Listed below are 7 crystals of space group Pnma that contain selenium with their volume per atom and band gap, as obtained from r2SCAN calculations in the unnamed plane-wave code.

```
crystal	volume per atom (Å³)	band gap (eV)
In2Se3	31.913	1.291
Bi2Se3	29.727	1.276
As2Se3	26.414	0.912
LaScSe3	25.954	1.643
Sc2Se3	21.247	0.495
CuPSe	19.342	0.000
TiSe	17.520	0.000
```

The volume per atom of As2Se3 is 26.414 Å³ and that of LaScSe3 is 25.954 Å³, so the two are close in this respect. Their band gap, however, is 0.912 eV and 1.643 eV respectively. For most crystals in the table, a larger volume per atom is accompanied by a larger band gap. Against this tendency, the band gap of Bi2Se3 (1.276 eV) is smaller than that of LaScSe3 (1.643 eV), even though the volume per atom of Bi2Se3 (29.727 Å³) is larger than that of LaScSe3 (25.954 Å³).